Fermi velocity, volume per atom and longitudinal speed of sound for a set of elemental crystals

The table lists Fermi velocity, volume per atom and longitudinal speed of sound for 11 elemental crystals. All values were calculated with r2SCAN in GPAW.

| crystal | structure | mean Fermi velocity (×10⁵ m/s) | volume per atom (Å³) | longitudinal speed of sound (km/s) |
|---|---|---|---|---|
| Al | hcp | 15.197 | 16.01 | 6.85 |
| Sb | bcc | 14.841 | 26.77 | 3.65 |
| Ge | Pm-3m | 14.683 | 19.11 | 4.39 |
| Au | I4/mmm | 14.601 | 17.99 | 3.14 |
| Al | P6_3/mmc | 13.594 | 15.99 | 7.14 |
| Mo | bcc | 8.193 | 15.69 | 6.55 |
| Ta | bcc | 6.128 | 18.17 | 4.18 |
| Zr | fcc | 4.951 | 23.27 | 4.54 |
| Ba | bcc | 3.957 | 65.42 | 2.19 |
| Ni | fcc | 3.574 | 10.55 | 6.32 |
| Ti | fcc | 3.522 | 17.33 | 6.03 |

The highest longitudinal speed of sound in the table belongs to Al (P6_3/mmc), at 7.14 km/s, and the lowest to Ba, at 2.19 km/s. As a rule, the entries with a larger volume per atom are those with a lower longitudinal speed of sound. Zr and Au go against this: Zr has the larger volume per atom of the two (23.27 Å³ against 17.99 Å³), yet its longitudinal speed of sound is higher, 4.54 km/s against 3.14 km/s.